Listed are 7 crystals that contain scandium and their band gap and volume per atom. The calculations used PBE and were carried out in VASP 6.6.1.

\begin{tabular}{lrrr}
\hline
crystal & structure & band gap (eV) & volume per atom (Å³) \\
\hline
ScHf3N4 & Pm-3m & 0.00 & 11.6 \\
ScC & rock salt & 0.00 & 12.9 \\
Ca2ScNbO6 & P4/mmm & 1.41 & 13.2 \\
Sc3GaN4 & Cm & 1.35 & 13.2 \\
Y2Sc2ZrHfO10 & Cm & 4.55 & 14.7 \\
Sc4Fe3CoRh4 & P2/m & 0.00 & 15.4 \\
ScAu2 & cubic Laves & 0.00 & 19.8 \\
\hline
\end{tabular}

The volume per atom is largest for ScAu2, at 19.8 Å³, and smallest for ScHf3N4, at 11.6 Å³. Between the band gap and the volume per atom, this table shows no clear connection.